## Density of states near the Fermi level and work function across films with (100) faces

The table below lists the density of states near the Fermi level and work function of 9 films with (100) faces, all calculated with PBEsol in SIESTA. These runs used structures relaxed previously with r2SCAN.

| crystal | crystal structure | film | DOS within 0.2 eV of the Fermi level (states/eV per atom) | work function (eV) |
|---|---|---|---|---|
| ZrAl3(100) | I4/mmm | 8.0 Å | 0.547 | 3.99 |
| W2MoSi4Ge2(100) | Fmm2 | 9.2 Å | 0.547 | 4.29 |
| CoNi2Si6(100) | I4/mmm | 3.8 Å | 0.425 | 4.58 |
| YScSb(100) | P4/nmm | 6.4 Å | 1.408 | 2.86 |
| NiPdSi2(100) | P2_1 | 4.5 Å | 0.422 | 4.77 |
| RuWO4(100) | Cmmm | 6.8 Å | 0.726 | 5.54 |
| VO2(100) | P4_2/mnm | 11.3 Å | 0.459 | 5.71 |
| BaPtSi3(100) | I4mm | 4.4 Å | 0.552 | 3.12 |
| LaTiO3(100) | Pnma | 11.2 Å | 0.425 | 2.40 |

As far as this table goes, knowing the work function of a crystal tells one little about its density of states near the Fermi level. The density of states near the Fermi level is highest for YScSb(100) (1.408 states/eV per atom) and lowest for NiPdSi2(100) (0.422 states/eV per atom).